Crystals of three elements: minimum direct gap, effective electron mass and effective hole mass

For 15 crystals of three elements we now have minimum direct gap, effective electron mass and effective hole mass, calculated at the PBEsol level in Quantum ESPRESSO 7.5. They are all in the table.

```
crystal            minimum direct gap (eV)  electron mass (mₑ)  hole mass (mₑ)
YSc3O6 (R3)                            4.4               1.628           1.096
LiTa3O8 (Pmmn)                         3.1               1.022           2.281
Zr3GeO8 (C2/m)                         2.2               0.630           2.067
SrClF (P4/nmm)                         5.7               0.545           1.430
CdPbSe2 (R3m)                          1.5               0.470           0.558
Be4CdS5 (I-4m2)                        2.6               0.430           0.607
Sr2PbO4 (Pbam)                         1.7               0.366           2.442
CdPbS2 (P-4m2)                         1.3               0.350           0.787
B4PN3 (P-43m)                          1.5               0.347           0.415
Rb3BrO (Pm-3m)                         0.4               0.292           0.883
Mg3Cd2O5 (I4/mmm)                      2.1               0.229           0.664
InAlN2 (Pca2_1)                        1.5               0.188           0.581
Mg5Te4Se (I-4)                         2.3               0.168           0.440
MgZn2Se3 (I-4m2)                       1.6               0.122           0.302
Ga4As3P (Pc)                           0.7               0.046           0.107
```

Effective hole mass and effective electron mass tend to go up together here: where the effective hole mass is larger, the effective electron mass is mostly larger as well. Compare Rb3BrO with CdPbSe2: effective hole mass is 0.883 mₑ and 0.558 mₑ, effective electron mass is 0.292 mₑ and 0.470 mₑ. So Rb3BrO has the larger effective hole mass but the smaller effective electron mass.